## Crystals of space group P-4m2: band gap, effective electron mass and effective hole mass

Calculations with PBEsol, performed in CP2K, yield the band gap, effective electron mass and effective hole mass of the 10 crystals of space group P-4m2 listed below.

| crystal | band gap (eV) | electron mass (mₑ) | hole mass (mₑ) |
|---|---|---|---|
| B2PN | 0.299 | 0.2 | 0.250 |
| Nb2Fe2SbAs | 0.386 | 0.3 | 0.996 |
| NbBiO4 | 0.430 | 0.7 | 0.707 |
| ZnCdSe2 | 0.612 | 0.1 | 0.148 |
| NaMgCuTe2 | 0.811 | 0.1 | 0.309 |
| Zr3GeO8 | 1.049 | 0.3 | 1.214 |
| Al4AsP3 | 1.339 | 0.3 | 0.324 |
| MgZnSe2 | 1.522 | 0.1 | 0.306 |
| LaTaO4 | 1.966 | 0.8 | 7.427 |
| ScAlGa2N4 | 2.144 | 0.3 | 0.874 |

The effective electron mass and the effective hole mass tend to rise together across the table. Of NbBiO4 and Zr3GeO8, it is NbBiO4 that has the larger effective electron mass (0.7 mₑ, against 0.3 mₑ for Zr3GeO8). Its effective hole mass, however, is smaller: 0.707 mₑ against 1.214 mₑ.

A further exception is B2PN, whose effective electron mass of 0.2 mₑ is larger than the 0.1 mₑ of NaMgCuTe2, while its effective hole mass of 0.250 mₑ is smaller than that of NaMgCuTe2 (0.309 mₑ). A mean effective hole mass of 3.116 mₑ is found for the 3 crystals that contain oxygen, and one of 0.458 mₑ for the rest.